We calculate longitudinal speed of sound and lattice parameter a for 8 crystals with the Heusler structure with PET-OMat-S, using UPET 0.3.1, and list them below.

```
crystal  longitudinal speed of sound (km/s)  a (Å)
Al2CoRu                               6.833   5.87
AlCuRu2                               5.731   5.97
TaNbMo2                               5.064   6.47
VCo2Pb                                4.173   6.14
LiIn2Rh                               3.963   6.53
Ac2ZnGe                               2.954   7.79
Ac2ZnSn                               2.784   8.03
Ac2ZnPb                               2.422   8.12
```

Of all entries, Al2CoRu has the highest longitudinal speed of sound, 6.833 km/s, and Ac2ZnPb the lowest, 2.422 km/s. As a rule, where the longitudinal speed of sound is higher, the lattice parameter a is smaller. Not every pair follows the rule. The longitudinal speed of sound of TaNbMo2 is higher than that of VCo2Pb, 5.064 km/s against 4.173 km/s, yet its lattice parameter a, 6.47 Å, is larger than that of VCo2Pb, 6.14 Å. Going down the group, each step reduces the longitudinal speed of sound: Ac2ZnGe 2.954 km/s, Ac2ZnSn 2.784 km/s, Ac2ZnPb 2.422 km/s. Crystals that contain actinium (3 in the table) average 2.720 km/s in longitudinal speed of sound, against 5.153 km/s for the others.